Table of effective hole mass, minimum direct gap and effective electron mass for crystals that contain aluminium

Calculated values of the effective hole mass, minimum direct gap and effective electron mass for 7 crystals that contain aluminium are collected in the table. The calculations used LDA in ABINIT. The crystal structures were relaxed beforehand with PBEsol, a different method from the one used for these values. Unlike the other columns, the mean atomic mass is not calculated but taken from the formula.

| crystal | hole mass (mₑ) | minimum direct gap (eV) | electron mass (mₑ) | mean atomic mass (u) |
|---|---|---|---|---|
| YAl2InN4 (P3m1) | 0.49 | 1.4 | 0.22 | 39 |
| Al4SbAs3 (P3m1) | 0.25 | 0.5 | 0.13 | 57 |
| ScAl2InN4 (P3m1) | 0.59 | 1.6 | 0.29 | 34 |
| GaAlN2 (I-42d) | 0.55 | 2.9 | 0.25 | 31 |
| Al3AsP2 (P3m1) | 0.30 | 2.3 | 0.32 | 36 |
| GaAlSb2 (I-42d) | 0.09 | 0.6 | 0.04 | 85 |
| GaAlAs2 (I-42d) | 0.14 | 1.0 | 0.06 | 62 |

A larger minimum direct gap mostly goes with a lower mean atomic mass in this table. Al3AsP2 goes against this tendency. Its minimum direct gap is larger than that of ScAl2InN4 (2.3 eV against 1.6 eV), yet its mean atomic mass, 36 u, is higher than the 34 u of ScAl2InN4. For the 3 crystals that contain nitrogen, the minimum direct gap averages 2.0 eV. The other crystals average 1.1 eV.